Crystals that contain yttrium: density and band gap

The table lists the density and band gap of 11 crystals that contain yttrium, which we calculate with LDA in GPAW 26.7.0.

```
crystal	structure	density (g/cm³)	band gap (eV)
YCu5	P6/mmm	8.1	0.00
Y2Se3	P-3m1	5.5	0.93
YRh3B	Pm-3m	9.7	0.00
LuYAl2O6	P4/mmm	7.1	2.89
YPd3	Cu3Au type	10.5	0.00
Y2ScAlN4	P-42m	4.4	0.88
Y2O3	P6/mmm	4.3	1.67
YRu3B2	P6/mmm	9.1	0.00
YScO3	R-3	4.9	4.42
YInAg4	F-43m	9.4	0.00
YScIn2N4	Pmm2	7.1	1.59
```

Averaged over the 3 crystals that contain oxygen, the band gap comes to 2.99 eV, against 0.43 eV for the rest. Crystals with a larger band gap mostly have a lower density.

An exception is LuYAl2O6, whose band gap of 2.89 eV is larger than that of Y2ScAlN4 (0.88 eV), while its density, 7.1 g/cm³, is higher than that of Y2ScAlN4, 4.4 g/cm³. The comparison of YScO3 with Y2O3 gives a further exception. With 4.42 eV against 1.67 eV, YScO3 has the larger band gap, while its density of 4.9 g/cm³ is higher than the 4.3 g/cm³ of Y2O3. With LDA, calculated band gaps usually come out smaller than measured. With LDA, volumes usually come out slightly small, and densities slightly large as a result.